This table gives the change in volume per atom and distance to the site's neighbours of 7 germanium-doped crystals that contain phosphorus. The values are results of calculations with LDA in Quantum ESPRESSO.

```
crystal	crystal structure	defect	change in volume (%)	mean distance to neighbours (Å)
GaIn5As3P3	P3m1	Ge-doped, cell of 48 atoms	-0.47	2.429
GaIn5P6	Pm	Ge-doped, cell of 24 atoms	-0.81	2.389
Al2AsP	P-4m2	Ge-doped, cell of 32 atoms	0.23	2.414
Al2PN	P3m1	Ge-doped, cell of 36 atoms	3.85	2.358
Al4Ga2As5P	P3m1	Ge-doped, cell of 36 atoms	0.14	2.411
TaNbP2	Imm2	Ge-doped, +0.5% biaxial strain in the (010) plane, cell of 36 atoms	0.48	2.561
Ga5AsP4	R3m	Ge-doped, cell of 30 atoms	0.42	2.381
```

The distance to the site's neighbours spans a range from 2.358 Å for Ge-doped Al2PN to 2.561 Å for Ge-doped TaNbP2. In this table, the distance to the site's neighbours and the change in volume per atom show no clear relation.